The table lists the minimum direct gaps of 12 crystals that contain mercury, calculated with r2SCAN in VASP 6.6.1. The structures were not relaxed with the method used here but with PBEsol. Unlike the other columns, the mean atomic mass is not calculated but taken from the formula.

```
crystal            minimum direct gap (eV)  mean atomic mass (u)
MgZnHg3Te5 (Cm)                        0.5                 132.9
CdHgSn2Te4 (Cm)                        0.7                 132.6
HgZnTe2 (P3m1)                         0.2                 130.3
Zn3Hg2Te5 (I-4m2)                      0.7                 123.5
HgPbS2 (R-3m)                          1.1                 118.0
Cd3HgSe4 (Cm)                          0.6                 106.7
GaHgSe2Br (P2/m)                       0.4                 101.6
ZnHgS2 (P2)                            1.0                  82.5
MgCd3HgS5 (R3m)                        1.1                  72.2
Zr2CdHgS6 (R32)                        1.6                  68.8
Zn3HgS4 (Pm)                           1.6                  65.6
CaHgF4 (Cmmm)                          3.1                  52.8
```

Crystals with a larger minimum direct gap tend to have a lower mean atomic mass. Compared with GaHgSe2Br, CdHgSn2Te4 goes against the tendency. Its minimum direct gap is larger (0.7 eV against 0.4 eV), but its mean atomic mass is higher (132.6 u against 101.6 u).

CaHgF4 has the largest minimum direct gap in the set, 3.1 eV, while HgZnTe2 has the smallest minimum direct gap, 0.2 eV. Averaged over the 4 crystals that contain tellurium, the minimum direct gap is 0.5 eV. The remaining crystals average 1.3 eV.

Calculations of this kind do not show whether all of these crystals can be made. Some of them exist only on paper.